## Notes on crystals with the zinc-blende structure: estimated Vickers hardness and lattice parameter a

The table lists 9 crystals with the zinc-blende structure with their estimated Vickers hardness and lattice parameter a. All values were calculated with LDA in Quantum ESPRESSO 7.5.

| crystal | estimated Vickers hardness (GPa) | a (Å) |
|---|---|---|
| BN | 61 | 3.581 |
| BAs | 20 | 4.747 |
| AlN | 19 | 4.333 |
| GaN | 17 | 4.459 |
| InN | 8 | 4.938 |
| AlP | 7 | 5.426 |
| InP | 5 | 5.823 |
| GaSb | 5 | 6.043 |
| AlSb | 5 | 6.106 |

A single element changes in the series BN 61 GPa, AlN 19 GPa, GaN 17 GPa, InN 8 GPa, each time to the one below it. The estimated Vickers hardness goes down each time. On the whole, the lattice parameter a is smaller where the estimated Vickers hardness is higher. This is a tendency, not a law. Compare BAs and AlN. The estimated Vickers hardness of BAs is higher, at 20 GPa against 19 GPa. Yet its lattice parameter a is larger: 4.747 Å against 4.333 Å.